### Net spin moment per atom and band gap on the k-point mesh of crystals that contain manganese

These are calculated values, not measured ones: net spin moment per atom and band gap on the k-point mesh for 11 crystals that contain manganese, computed with r2SCAN using VASP 6.6.1. All geometries come from an earlier relaxation with PBE+U. A gap below 0.1 eV counts as zero. The mean atomic mass is given by the composition, so it does not come out of the calculations.

| crystal | structure | net moment per atom (μB) | gap on the k-point mesh (eV) | mean atomic mass (u) |
|---|---|---|---|---|
| KMnSi2O6 | C2/c | 0.400 | 0.00 | 25 |
| MnCoP2O8 | P2_1/m | 0.000 | 0.30 | 25 |
| Mn4CrB3O10 | Cm | 0.167 | 1.24 | 26 |
| MnGaF5 | Cmcm | 0.000 | 3.04 | 31 |
| Mn3SnAs4O16 | Pm | 0.542 | 0.00 | 35 |
| MnCoGe2O6 | C2/c | 0.800 | 0.00 | 36 |
| MnAg2C2O6 | P2_1/c | 0.000 | 1.73 | 36 |
| LuSc2Mn3O9 | P6_3cm | 0.000 | 0.95 | 38 |
| Sr3LaMn2O8 | Amm2 | 0.499 | 0.00 | 46 |
| SrTaMnO5 | C2/c | 0.000 | 1.02 | 50 |
| Ba2LuMn4O8 | Cmmm | 1.189 | 0.00 | 53 |

There is a tendency for the net spin moment per atom to be smaller where the band gap on the k-point mesh is larger. An exception to this is Mn4CrB3O10 compared with MnCoP2O8. Its band gap on the k-point mesh is larger (1.24 eV against 0.30 eV), and still its net spin moment per atom (0.167 μB) is larger than that of MnCoP2O8 (0.000 μB).

Calculations of this kind do not show whether all of these crystals can be made, and some of them exist only on paper.